## Band gaps of crystals that contain thallium

I calculated the band gaps of 7 crystals that contain thallium with HSE06@PBE, using GPAW, and the values are collected in the table below. All structures had been relaxed with PBEsol first, and I used them as they were. Keep in mind that the mean atomic mass is not a computed result. It is fixed by the composition.

\begin{tabular}{lrr}
\hline
crystal & band gap (eV) & mean atomic mass (u) \\
\hline
TlI (CsCl type) & 1.90 & 166 \\
TlBiI4 (Cmmm) & 1.41 & 153 \\
TlBr (CsCl type) & 2.27 & 142 \\
TlCl (CsCl type) & 2.58 & 120 \\
LiInTl2Cl6 (P4/mmm) & 2.63 & 74 \\
CsTlSnCl6 (F-43m) & 3.83 & 74 \\
Na8Tl2Br2Cl7F (Pm) & 4.17 & 51 \\
\hline
\end{tabular}

The spread in band gap is set by Na8Tl2Br2Cl7F, at 4.17 eV, and TlBiI4, at 1.41 eV. I see a general trend: a higher mean atomic mass usually comes with a smaller band gap.

One case that goes against this is TlI and TlBiI4: TlI has the higher mean atomic mass of the two (166 u against 153 u), yet its band gap of 1.90 eV is larger than the 1.41 eV of TlBiI4. For the series TlCl 2.58 eV, TlBr 2.27 eV, TlI 1.90 eV, the band gap decreases at each step down the group.

One caveat: calculations of this sort cannot confirm that every crystal here can be made, and some are only known on paper.